Table of minimum direct gaps for crystals that contain indium

Calculated minimum direct gaps for 8 crystals that contain indium. Method TPSS, program VASP. Crystal structures were relaxed with r2SCAN before these calculations. Mean atomic mass is not a calculated result. It follows from the formula.

```
crystal    structure  mean atomic mass (u)  minimum direct gap (eV)
ScIn5N6         P3m1                  58.6                     0.24
ZnIn2Se4      spinel                  87.3                     0.50
Al2InSb3        Imm2                  89.0                     1.00
In2O3           Pbcn                  55.5                     1.04
ZnIn2Se4        Aem2                  87.3                     1.10
ScZn3InO6        R3m                  41.1                     1.16
LaMgInO4        I4mm                  48.9                     1.79
InBO3           R-3c                  34.7                     3.47
```

In most rows a higher mean atomic mass goes with a smaller minimum direct gap. Exception: Al2InSb3 has the higher mean atomic mass (89.0 u vs 58.6 u for ScIn5N6), but its minimum direct gap is larger (1.00 eV vs 0.24 eV).